Crystals of four elements: calculated volume per atom, formation energy and effective electron mass

Calculations with VASP at the r2SCAN level supply the volume per atom, formation energy and effective electron mass of the 16 crystals of four elements assembled in the table. Mean atomic masses are included for reference and follow from the formulas rather than from any calculation.

| crystal | structure | volume per atom (Å³) | formation energy (eV/atom) | electron mass (mₑ) | mean atomic mass (u) |
|---|---|---|---|---|---|
| ScNb2AlO8 | Cm | 12.775 | -3.238 | 1.16 | 32.1 |
| NaLiNb2Se6 | Amm2 | 34.407 | -0.849 | 0.73 | 69.0 |
| K3Mg2CdF9 | P-3m1 | 13.836 | -3.299 | 0.63 | 30.0 |
| Ba2TiSnO6 | P4mm | 13.669 | -2.957 | 0.52 | 53.7 |
| ZrHfSi2Se8 | C222 | 26.433 | -0.704 | 0.51 | 79.8 |
| ScInCu2O4 | P-3m1 | 13.282 | -1.985 | 0.51 | 43.9 |
| Sr3Si6N2O12 | P-3 | 12.817 | -2.938 | 0.49 | 28.3 |
| BaTi2SnO7 | Imma | 12.476 | -2.807 | 0.47 | 42.2 |
| Ca2TaAlO6 | P4/mmm | 11.574 | -3.310 | 0.42 | 38.4 |
| NaMgAlO3 | C2/c | 11.247 | -2.570 | 0.37 | 20.4 |
| GaCuSi2O6 | R3 | 8.903 | -2.200 | 0.37 | 28.5 |
| LiHf2AlO6 | P4/mmm | 12.791 | -2.606 | 0.33 | 48.7 |
| NaHf2AlO6 | P4/mmm | 12.870 | -2.658 | 0.32 | 50.3 |
| Ga3BP2N2 | P-4m2 | 13.444 | -0.397 | 0.18 | 38.7 |
| Zn2Cd2SeS3 | R3m | 23.170 | -0.819 | 0.15 | 66.3 |
| ScAlIn4N6 | Pm | 11.794 | -0.479 | 0.15 | 51.3 |

At one end of the range of volumes per atom stands NaLiNb2Se6 with 34.407 Å³, at the other GaCuSi2O6 with 8.903 Å³. The data suggest that the volume per atom is generally larger in crystals whose mean atomic mass is higher.

One departure from the trend concerns ScAlIn4N6 and K3Mg2CdF9. Although the mean atomic mass of ScAlIn4N6 is higher, at 51.3 u compared with 30.0 u, its volume per atom is smaller, 11.794 Å³ against 13.836 Å³. Those 3 crystals in the table that contain selenium show a mean volume per atom of 28.003 Å³, the rest one of 12.421 Å³.